This table gives the effective electron mass and mean nearest-neighbour distance of 18 crystals of space group I-4. The figures were calculated, using PBE within VASP.

```
crystal	electron mass (mₑ)	mean nearest-neighbour distance (Å)
AlCuSi2N4	0.4	1.8155
Hf2VAlO8	2.8	1.8418
ZnAg2SiSe4	0.1	2.4299
LiMnAsO4	0.5	1.8192
LiAlSi2N4	0.4	1.8073
Mg2SiSnN4	0.3	1.8970
Zr2HfSiO8	3.0	1.8940
Hf5GeN8	0.7	1.9789
AlGaCdS4	0.2	2.3216
Mg4NbAlO8	0.4	1.8631
ZrZnCu2S4	0.6	2.3464
Be2SiGeAs4	0.3	2.3046
SiGeO4	0.6	1.6565
YScTa2O8	2.8	1.9619
LuScTa2O8	2.7	1.9579
CaTiSnPbO6	0.6	2.1037
BaCaTiSnO6	0.7	2.1258
AlAgSi2N4	0.3	1.8461
```

Of the crystals listed, ZnAg2SiSe4 has the largest mean nearest-neighbour distance (2.4299 Å) and SiGeO4 the smallest (1.6565 Å). Across the table, the mean nearest-neighbour distance does not follow the effective electron mass in any clear way.